Electron affinity, ionisation energy and minimum direct gap of films with (001) faces

Listed here are 8 films with (001) faces together with their electron affinity, ionisation energy and minimum direct gap, each obtained from an HSE06 calculation in VASP 6.6.1. Structural relaxation was done separately, with PBEsol, prior to the calculations reported here.

```
crystal,crystal structure,film,electron affinity (eV),ionisation energy (eV),minimum direct gap (eV)
Ti3SO5(001),–,"14 Å, S at the surface",4.725,7.87,3.3
LiAlO2(001),P4_12_12,14.1 Å,1.976,7.51,5.5
InS(001),Pnnm,5.9 Å,4.599,5.89,1.7
CdS(001),rock salt,5.4 Å,3.936,5.84,3.0
Si(001),diamond,"6.8 Å, H-capped",3.343,5.75,2.4
KSbO2(001),C2/c,4.6 Å,1.923,5.26,3.3
CdSb(001),Pbca,8.5 Å,3.694,4.86,1.4
PtSnS(001),P2_13,12.2 Å,4.393,4.76,0.5
```

At 5.5 eV, the minimum direct gap of LiAlO2(001) is the largest listed, whereas that of PtSnS(001), at 0.5 eV, is the smallest. Sorting the table by ionisation energy shows the minimum direct gap changing in the same direction in most cases, if not in all. Compare InS(001) with KSbO2(001). The former has the higher ionisation energy, 5.89 eV against 5.26 eV, but its minimum direct gap is smaller, 1.7 eV against 3.3 eV.